For 9 crystals of two elements, we calculated the maximum zone-centre phonon frequency without LO shift, transverse speed of sound and longitudinal speed of sound with rVV10 in the unnamed plane-wave code, and the results are collected below.

| crystal | max. phonon at Γ, no LO shift (cm⁻¹) | transverse speed of sound (km/s) | longitudinal speed of sound (km/s) |
|---|---|---|---|
| BN (wurtzite) | 1111.39 | 10.51 | 15.9 |
| ZrN (rock salt) | 465.52 | 4.53 | 7.8 |
| PdS2 (Pbca) | 436.85 | 2.21 | 4.1 |
| ThN (rock salt) | 346.31 | 2.75 | 5.0 |
| PdSe2 (Pbca) | 202.20 | 1.52 | 3.9 |
| MgAu (CsCl type) | 184.71 | 1.71 | 3.5 |
| ThC (rock salt) | 167.06 | 2.65 | 4.7 |
| MnAu (CsCl type) | 162.05 | 1.60 | 3.5 |
| PdTe2 (Pa-3) | 146.16 | 1.70 | 3.6 |

In this set, PdTe2 has the lowest maximum zone-centre phonon frequency without LO shift, at 146.16 cm⁻¹, and BN the highest maximum zone-centre phonon frequency without LO shift, at 1111.39 cm⁻¹. A higher maximum zone-centre phonon frequency without LO shift tends to go with a higher longitudinal speed of sound, although not in every case. Comparing PdSe2 and ThC shows an exception. The maximum zone-centre phonon frequency without LO shift is higher for PdSe2 (202.20 cm⁻¹) than for ThC (167.06 cm⁻¹). The longitudinal speed of sound, however, is lower for PdSe2 (3.9 km/s) than for ThC (4.7 km/s).